For 11 crystals that contain lanthanum, the formation energy, mean nearest-neighbour distance and density were calculated with PBEsol using VASP, and the results are collected in the following table. The mean atomic mass in the table is not a result of the calculations but follows from the formula.

| crystal | formation energy (eV/atom) | mean nearest-neighbour distance (Å) | mean atomic mass (u) | density (g/cm³) |
|---|---|---|---|---|
| LaLuSc2O6 (P-3m1) | -3.55 | 2.103 | 50.0 | 5.98 |
| LaYO3 (P2/m) | -3.56 | 2.298 | 55.2 | 6.24 |
| LaMgNi2S6 (Fm-3m) | -0.63 | 2.412 | 47.3 | 4.44 |
| La2GaNi8Cu (P-6m2) | -0.34 | 2.495 | 73.4 | 8.60 |
| LaAg3Si2 (P6/mmm) | -0.19 | 2.724 | 86.4 | 7.54 |
| La3Si2F (P-4m2) | -1.15 | 2.738 | 82.0 | 5.16 |
| LaInSe3 (Pnma) | -1.23 | 2.754 | 98.1 | 6.30 |
| LiLa5Si4 (Amm2) | -0.54 | 2.776 | 81.4 | 5.10 |
| LaInGe (P6_3/mmc) | -0.59 | 2.873 | 108.8 | 7.15 |
| La2In8Ir (P4/mmm) | -0.47 | 3.049 | 126.2 | 8.57 |
| Sr3La (Cu3Au type) | 0.19 | 4.036 | 100.4 | 3.59 |

On the whole, a higher mean atomic mass goes with a larger mean nearest-neighbour distance in this table. LaAg3Si2 and LiLa5Si4 run against this tendency: the mean atomic mass of LaAg3Si2 is higher (86.4 u against 81.4 u), yet its mean nearest-neighbour distance is smaller (2.724 Å against 2.776 Å).

Whether all of these crystals can actually be made is not shown by calculations of this kind, and some of them exist only on paper.